The table lists the band gap, ionisation energy and electron affinity of 11 films with (010) faces. The values were calculated with PBE+D3(BJ) in VASP. The geometries come from an earlier relaxation with PBE.

```
crystal           crystal structure    film  band gap (eV)  ionisation energy (eV)  electron affinity (eV)
CaF2(010)                      Pnma   3.6 Å            7.4                    9.14                     1.7
AlAgSeS(010)                     Cc   4.2 Å            2.7                    6.21                     3.5
Al2Ga2InAs5(010)                 Cm   4.1 Å            1.7                    5.36                     3.6
Zn3TeSeS(010)                    Cm   8.2 Å            2.0                    5.64                     3.7
Al4InAs2P3(010)                  Cm   4.0 Å            2.0                    5.72                     3.7
AlGa2Sb2As(010)                Imm2   8.6 Å            0.7                    4.66                     3.9
BiSeI(010)                     Pnma   4.2 Å            2.0                    6.00                     4.0
Ga3SbAs2(010)                  Imm2  12.5 Å            0.5                    4.57                     4.0
Ag2S(010)                      Cmcm  14.8 Å            1.2                    5.45                     4.2
Al2GaInP4(010)                   Cm   9.9 Å            1.1                    5.50                     4.4
Ge2N2O(010)                  Cmc2_1  11.7 Å            1.6                    6.62                     5.0
```

- Most crystals with a larger band gap also show a higher ionisation energy.
- The tendency does not hold for Zn3TeSeS(010) and Ge2N2O(010). The band gap of Zn3TeSeS(010) is larger: 2.0 eV against 1.6 eV. But its ionisation energy is lower: 5.64 eV against 6.62 eV.
- The 4 crystals that contain gallium have a mean ionisation energy of 5.02 eV. The others have a mean of 6.40 eV.
- The ionisation energy of CaF2(010) is 9.14 eV. This is the highest value in the table. The ionisation energy of Ga3SbAs2(010) is the lowest, at 4.57 eV.